Computed maximum shift of a host atom, density of states near the Fermi level and outward shift of the neighbours of point defects in crystals that contain magnesium

Using the unnamed code and PBEsol, we determined the maximum shift of a host atom, density of states near the Fermi level and outward shift of the neighbours of 10 point defects in crystals that contain magnesium. The table summarizes these results.

```
crystal      crystal structure                                                                             defect  max. shift of a host atom (Å)  DOS within 0.4 eV of the Fermi level (states/eV per atom)  mean outward shift of neighbours (Å)
Mg2BiO4                 spinel                                                       Bi vacancy, cell of 27 atoms                          0.266                                                        0.3                                  0.26
Mg2Ga3Ru                  R-3m                                                Ga-on-Ru antisite, cell of 24 atoms                          0.066                                                        0.3                                  0.02
Mg2Pd3Si                  R-3m                                                       Si vacancy, cell of 23 atoms                          0.067                                                        0.3                                  0.01
Li4MgHg2Ge                 R3m                                 Li-on-Hg antisite (14-fold site), cell of 32 atoms                          0.104                                                        0.3                                  0.00
La2MgZn3Al4              P-4m2                                                Mg-on-La antisite, cell of 30 atoms                          0.066                                                        0.4                                 -0.01
MgNbPt2                 P4/mmm                                                Nb-on-Mg antisite, cell of 32 atoms                          0.050                                                        0.6                                 -0.01
MgSc                 CsCl type                                                Mg-on-Sc antisite, cell of 32 atoms                          0.020                                                        1.1                                 -0.01
La6MgAl                 P4/mmm                                                       Mg vacancy, cell of 31 atoms                          0.096                                                        1.3                                 -0.02
CaMg2                 P6_3/mmc                                                Mg-on-Ca antisite, cell of 36 atoms                          0.078                                                        0.6                                 -0.03
LaMg7                   P4/mmm  Mg vacancy (site 3 of 4), +2% biaxial strain in the (001) plane, cell of 63 atoms                          0.261                                                        0.6                                 -0.26
```

In general, a higher density of states near the Fermi level went together with a smaller outward shift of the neighbours, although not in every case. One deviation concerned the Mg-on-Sc antisite in MgSc and the Mg-on-Ca antisite in CaMg2. Although the Mg-on-Sc antisite in MgSc had the higher density of states near the Fermi level, with 1.1 states/eV per atom against 0.6 states/eV per atom, its outward shift of the neighbours (-0.01 Å) was larger than that of the Mg-on-Ca antisite in CaMg2 (-0.03 Å). The 3 crystals that contain lanthanum had a mean outward shift of the neighbours of -0.10 Å, compared with 0.03 Å for the others.